### Films that contain chlorine and their minimum direct gap and electron affinity

The following table gives the minimum direct gap and electron affinity of 15 films that contain chlorine, as calculated with PBEsol in VASP.

| crystal | crystal structure | film | minimum direct gap (eV) | electron affinity (eV) |
|---|---|---|---|---|
| CsAgCl2(001) | – | 14 Å, Ag at the surface | 2.306 | 4.9 |
| Cs2SnBrCl5(100) | I4mm | 7.4 Å | 2.608 | 4.4 |
| Al2Ga2P3Cl3(100) | C2 | 15.4 Å | 1.313 | 4.4 |
| AgCl(110) | rock salt | 3.8 Å | 1.717 | 4.3 |
| AgBiSCl2(100) | Cmcm | 4.0 Å | 2.052 | 4.2 |
| Li2Ag2BrCl3(11-20) | R3m | 9.5 Å | 2.305 | 3.9 |
| Na2CdCl4(010) | Pbam | 17.7 Å | 3.849 | 3.4 |
| Mg3H2Cl4(100) | I4/mmm | 10.9 Å | 4.112 | 3.3 |
| Na2AgCl3(001) | – | 8 Å, Na at the surface | 3.487 | 2.7 |
| Tl2BrCl(11-20) | R-3m | 4.5 Å | 3.636 | 2.2 |
| Cs3H3Cl2F4(100) | – | 9 Å, Cl at the surface | 4.900 | 2.0 |
| Li3ICl2(100) | I4/mmm | 11.6 Å | 3.229 | 1.9 |
| BaCl2(001) | – | 9 Å, Cl at the surface | 5.313 | 1.6 |
| RbCl(001) | rock salt | 13.1 Å | 4.799 | 1.3 |
| CsRbCl2(110) | P4/mmm | 10.1 Å | 4.607 | 1.2 |

A tendency was apparent for the electron affinity to be smaller in crystals whose minimum direct gap was larger. This did not hold for Mg3H2Cl4(100) and Li3ICl2(100). The minimum direct gap of Mg3H2Cl4(100), 4.112 eV, exceeded that of Li3ICl2(100), 3.229 eV, but the electron affinity of Mg3H2Cl4(100) was larger, at 3.3 eV against 1.9 eV. Among the crystals in the table, 5 contain silver. Their mean minimum direct gap was 2.373 eV, while that of the others was 3.837 eV.